### Calculated maximum atomic spin moment, mean nearest-neighbour distance and work function for films with (001) faces

Using VASP 6.6.1 and PBEsol, we determined the maximum atomic spin moment, mean nearest-neighbour distance and work function of 6 films with (001) faces. The table summarizes these results.

| crystal | crystal structure | film | max. spin moment of an atom (μB) | mean nearest-neighbour distance (Å) | work function (eV) |
|---|---|---|---|---|---|
| Fe2C(001) | Pnnm | 5.6 Å | 2.111 | 1.87 | 4.61 |
| GdN(001) | rock salt | 19.7 Å | 6.813 | 2.40 | 2.90 |
| MnCo(001) | – | 8 Å, Mn at the surface | 2.491 | 2.41 | 4.82 |
| Fe(001) | bcc | 11.2 Å | 2.879 | 2.41 | 4.02 |
| AlCo2Ir(001) | – | 9 Å, Al at the surface | 0.768 | 2.44 | 4.36 |
| TiAu2(001) | – | 13 Å, Au at the surface | 0.301 | 2.77 | 5.26 |

- The data showed a general tendency for the work function to be smaller where the maximum atomic spin moment was larger.
- The comparison of MnCo(001) with AlCo2Ir(001) ran counter to this: a maximum atomic spin moment of 2.491 μB against 0.768 μB came with a work function of 4.82 eV against 4.36 eV, so the work function of MnCo(001) was larger.
- The largest work function in the table was found for TiAu2(001), at 5.26 eV, and the smallest for GdN(001), at 2.90 eV.